## Table of gap between filled and empty levels, defect formation energy and maximum shift of a host atom for point defects in crystals that contain platinum

For 6 point defects in crystals that contain platinum, the gap between filled and empty levels, defect formation energy and maximum shift of a host atom were calculated with PBEsol in Quantum ESPRESSO 7.5. The results follow.

```
crystal,crystal structure,defect,gap between filled and empty levels (eV),defect formation energy (eV),max. shift of a host atom (Å)
K4PtGeF12,P-3m1,"F interstitial, cell of 37 atoms",0.1,0.919,1.252
Rb4TiPtF12,P-3m1,"F interstitial, cell of 37 atoms",0.0,0.874,0.769
YPtBi,R3m,"O interstitial, −1.5% biaxial strain in the (111) plane, cell of 25 atoms",0.0,-1.565,0.478
ZnPt3O6,Cmmm,"O vacancy (4-fold site), cell of 29 atoms",0.0,3.067,0.191
K2PtC2,P-3m1,"Pt vacancy, cell of 29 atoms",1.0,2.019,0.107
Ti2Pt2SiGe,R3m,"Ti vacancy (site 1 of 2), cell of 23 atoms",0.0,4.511,0.045
```

- A higher defect formation energy generally goes with a smaller maximum shift of a host atom.
- The trend does not hold for the F interstitial in K4PtGeF12 against the O interstitial in YPtBi. Although the F interstitial in K4PtGeF12 has a higher defect formation energy, 0.919 eV compared with −1.565 eV, its maximum shift of a host atom of 1.252 Å is larger than the 0.478 Å of the O interstitial in YPtBi.
- No crystal in the table exceeds the defect formation energy of the Ti vacancy in Ti2Pt2SiGe, which is 4.511 eV. None falls below that of the O interstitial in YPtBi, which is −1.565 eV.

Only neutral defects are considered. The pure elements serve as the reservoir for exchanged atoms.